Mean nearest-neighbour distance and band gap across a set of films that contain arsenic

Using VASP 6.6.1 with PBEsol, the mean nearest-neighbour distance and band gap were calculated for 14 films that contain arsenic, and the results are gathered in the table.

| crystal | crystal structure | film | mean nearest-neighbour distance (Å) | band gap (eV) |
|---|---|---|---|---|
| ZrAs(11-20) | P6_3/mmc | 9.5 Å | 2.6141 | 0.0 |
| CaZn2SbAs(11-20) | P3m1 | 8.5 Å | 2.6067 | 0.7 |
| NbMoAs2(11-20) | P-6m2 | 7.9 Å | 2.5128 | 0.0 |
| Al3GaBiAs3(11-20) | R3m | 8.3 Å | 2.4822 | 0.7 |
| AlIn4AsP4(11-20) | R3m | 8.3 Å | 2.4812 | 1.3 |
| GaIn4AsP4(010) | Cm | 6.2 Å | 2.4712 | 0.5 |
| AlAs(110) | – | 8 Å, As at the surface | 2.4377 | 1.0 |
| La2Zn2SbAsO2(100) | – | 8 Å, As at the surface | 2.3896 | 0.7 |
| MgSiAs2(110) | I-42d | 6.3 Å | 2.3877 | 0.4 |
| Al4GaAs2P3(11-20) | R3m | 5.9 Å | 2.3719 | 0.3 |
| AsP(11-20) | R3m | 21.8 Å | 2.3700 | 0.0 |
| In3As2N(100) | I-4m2 | 4.1 Å | 2.3421 | 0.2 |
| GaIn2As2N(100) | Imm2 | 3.8 Å | 2.1290 | 1.5 |
| Al2Ga4As3N3(11-20) | – | 8 Å, N at the surface | 1.9672 | 0.0 |

At one end of the range sits ZrAs(11-20), with a mean nearest-neighbour distance of 2.6141 Å. At the other end is Al2Ga4As3N3(11-20), with 1.9672 Å. No obvious connection between the mean nearest-neighbour distance and the band gap emerges from these values.